Each row gives one of 10 crystals of space group I-4m2 that contain nitrogen. The columns hold the density and volume per atom, as calculated with PET-OMAD-S in UPET. Not every crystal here is known to be makeable. Some of them exist only as calculations.

```
crystal       density (g/cm³)  volume per atom (Å³)
AlB2N3                  3.448                 7.275
Al3As2N                 3.816                17.753
Mg4SbBr2N               3.926                20.765
AlGa2PN2                4.618                13.508
K3NaCu4Mo4N8            4.668                15.835
In3As2N                 6.030                23.330
AlIn2N3                 6.053                13.653
AlCu2IN2                6.559                13.037
Cd4SbBr2N               6.654                23.248
Ti2Mo2CN                7.051                12.310
```

These data show no clear trend of density with volume per atom. Density is mean atomic mass over volume per atom. In units of u and Å³, the factor 1.6605 converts the ratio to g/cm³. The highest density here is 7.051 g/cm³, for Ti2Mo2CN. The lowest is 3.448 g/cm³, for AlB2N3.